### Results for crystals that contain manganese: transverse speed of sound and Young's modulus

This page gives calculated transverse speed of sound and Young's modulus for 8 crystals that contain manganese. The calculations were done in MACE at the MACE-MPA-0 level.

| crystal | transverse speed of sound (km/s) | Young's modulus (GPa) |
|---|---|---|
| Sr2MnAlO5F (Pmmm) | 4.33 | 231.89 |
| MnFe7Ni5Ir (P4mm) | 3.09 | 231.77 |
| MnCoNi6 (Pmm2) | 3.10 | 216.39 |
| MnAsPO6 (P312) | 4.00 | 187.47 |
| HfMnSi (P6_3/mmc) | 2.73 | 177.92 |
| Mn5ZnIr2 (Amm2) | 2.44 | 167.66 |
| MnPtBi (P4_2/mmc) | 1.47 | 67.71 |
| La4Mn3RuSi4 (Pmm2) | 2.04 | 65.00 |

Of all crystals in the table, Sr2MnAlO5F has the highest transverse speed of sound (4.33 km/s) and MnPtBi the lowest transverse speed of sound (1.47 km/s). There is a rough trend that the transverse speed of sound is higher where the Young's modulus is higher. MnFe7Ni5Ir and MnAsPO6 go the other way. Although the Young's modulus of MnFe7Ni5Ir (231.77 GPa) is higher than that of MnAsPO6 (187.47 GPa), the transverse speed of sound of MnFe7Ni5Ir (3.09 km/s) is lower than that of MnAsPO6 (4.00 km/s). For Sr2MnAlO5F and MnFe7Ni5Ir the Young's modulus is nearly the same (231.89 GPa vs. 231.77 GPa), but the transverse speed of sound differs noticeably (4.33 km/s vs. 3.09 km/s).